Calculated mean nearest-neighbour distance, density of states near the Fermi level and density for crystals of space group R-3m

Below are 8 crystals of space group R-3m. Their mean nearest-neighbour distance, density of states near the Fermi level and density come from calculations with mBEEF, run in VASP. Unlike the other columns, the mean atomic mass was not computed. It is simply read off from the formula.

```
crystal   mean nearest-neighbour distance (Å)  mean atomic mass (u)  DOS within 0.2 eV of the Fermi level (states/eV per atom)  density (g/cm³)
InAuSe2                                  2.78                 117.4                                                       0.46             8.90
Zr2C                                     2.29                  64.8                                                       0.53             6.27
Ta2C                                     2.16                 124.6                                                       0.58            15.24
Ta2Al3Ni                                 2.56                  83.6                                                       0.50             9.68
Ta2Al3Pt                                 2.62                 106.3                                                       0.41            11.68
Bi                                       3.07                 209.0                                                       0.09             9.99
Ta2Al3Co                                 2.56                  83.6                                                       0.73             9.75
Hf2C                                     2.24                 123.0                                                       0.56            12.82
```

Of all the crystals here, Ta2Al3Co has the highest density of states near the Fermi level, with 0.73 states/eV per atom. The lowest density of states near the Fermi level is found for Bi, with 0.09 states/eV per atom. For most crystals here, the mean nearest-neighbour distance and the density of states near the Fermi level change in opposite directions. A larger mean nearest-neighbour distance usually comes with a lower density of states near the Fermi level. Not every pair fits. Compare Ta2Al3Co (mean nearest-neighbour distance 2.56 Å, density of states near the Fermi level 0.73 states/eV per atom) with Hf2C (mean nearest-neighbour distance 2.24 Å, density of states near the Fermi level 0.56 states/eV per atom). The mean nearest-neighbour distance is larger for Ta2Al3Co, and yet the density of states near the Fermi level is higher.